## Mean nearest-neighbour distance and formation energy calculated for crystals that contain niobium

We calculated the mean nearest-neighbour distance and formation energy of 9 crystals that contain niobium with PBE, using VASP 6.6.1, and collect the results in the table below. Unlike the other columns, the mean atomic mass does not result from the calculations and is obtained from the formula alone.

| crystal | mean nearest-neighbour distance (Å) | mean atomic mass (u) | formation energy (eV/atom) |
|---|---|---|---|
| NbInBi (Cc) | 2.9091 | 138.9 | 0.04 |
| NbVSiGe (Pmmm) | 2.5893 | 61.1 | -0.19 |
| Ta2NbBiO10 (Pm) | 1.9321 | 58.8 | -2.23 |
| NbWMo2Si8 (I-4m2) | 2.6380 | 57.8 | -0.44 |
| Nb8Al2C3N3 (P-3m1) | 2.2681 | 54.7 | -0.75 |
| ZrNbO2 (P-6) | 2.1603 | 54.0 | -2.12 |
| Nb3MoSi8 (P2/m) | 2.6626 | 49.9 | -0.46 |
| Ta2NbPO10 (Pm) | 1.7792 | 46.1 | -2.44 |
| TiNb2VO8 (C2/m) | 2.0015 | 34.4 | -2.67 |

The mean nearest-neighbour distance ranges from 1.7792 Å for Ta2NbPO10 to 2.9091 Å for NbInBi. The formation energy and the mean nearest-neighbour distance are positively correlated: where the formation energy is higher, the mean nearest-neighbour distance is usually larger too. For NbVSiGe and Nb3MoSi8 the trend is reversed: NbVSiGe has the higher formation energy of the two (-0.19 eV/atom against -0.46 eV/atom), while its mean nearest-neighbour distance is smaller (2.5893 Å against 2.6626 Å).